The table below holds the volume per atom and density of 8 crystals of three elements, obtained from MACE-MPA-0 calculations performed in MACE.

| crystal | structure | volume per atom (Å³) | density (g/cm³) |
|---|---|---|---|
| IrSbTe | Pca2_1 | 22.639 | 10.796 |
| HfSiO4 | P321 | 20.574 | 3.640 |
| DyRh3C | Pm-3m | 14.391 | 11.152 |
| AlSiP3 | Pnma | 18.172 | 2.705 |
| Sn3CO8 | P3m1 | 23.069 | 2.976 |
| V3Fe3Co2 | P-4m2 | 11.957 | 7.607 |
| AlGa3P4 | P-43m | 20.861 | 3.582 |
| Ba2AgSb | Heusler | 37.483 | 5.585 |

The data give no clear link between the volume per atom and the density. The density of a crystal follows from its mean atomic mass in u divided by its volume per atom in Å³, times 1.6605 for a result in g/cm³. With similar volumes per atom of 22.639 Å³ and 23.069 Å³, IrSbTe and Sn3CO8 still differ markedly in density: 10.796 g/cm³ against 2.976 g/cm³.